The table lists the degree of spin polarisation near the Fermi level, maximum atomic spin moment and density of states near the Fermi level of 7 crystals of space group P-4m2 that contain nickel, calculated with PBE in FLEUR MaX-R8.1. All structures were relaxed with PBEsol before these calculations. Unlike the other columns, the mean atomic mass comes from the formula alone.

| crystal | degree of spin polarisation (%) | mean atomic mass (u) | max. spin moment of an atom (μB) | DOS within 0.2 eV of the Fermi level (states/eV per atom) |
|---|---|---|---|---|
| MnCo4Ni3 | 29.7 | 58.34 | 3.005 | 0.92 |
| AlFeNi3Pd3 | 42.9 | 72.27 | 3.150 | 0.73 |
| Co2Ni3Ru3 | 20.0 | 74.64 | 1.277 | 1.47 |
| FeCo3Ni3Pt | 62.2 | 75.48 | 2.705 | 0.99 |
| MnCoNi3Pd3 | 66.8 | 76.15 | 3.495 | 0.98 |
| FeCoNi3Pd3 | 74.2 | 76.26 | 3.017 | 1.19 |
| FeNi3PtIr3 | 5.4 | 125.46 | 2.480 | 1.14 |

Values of degree of spin polarisation near the Fermi level range from 5.4 % for FeNi3PtIr3 to 74.2 % for FeCoNi3Pd3. The degree of spin polarisation near the Fermi level and the maximum atomic spin moment broadly move together: crystals with a higher degree of spin polarisation near the Fermi level generally have a larger maximum atomic spin moment. Co2Ni3Ru3 and FeNi3PtIr3 run against this: Co2Ni3Ru3 has the higher degree of spin polarisation near the Fermi level (20.0 % against 5.4 %), yet its maximum atomic spin moment is smaller, 1.277 μB against 2.480 μB. Averaged over the 3 crystals that contain palladium, the degree of spin polarisation near the Fermi level is 61.3 %. The remaining crystals average 29.3 %.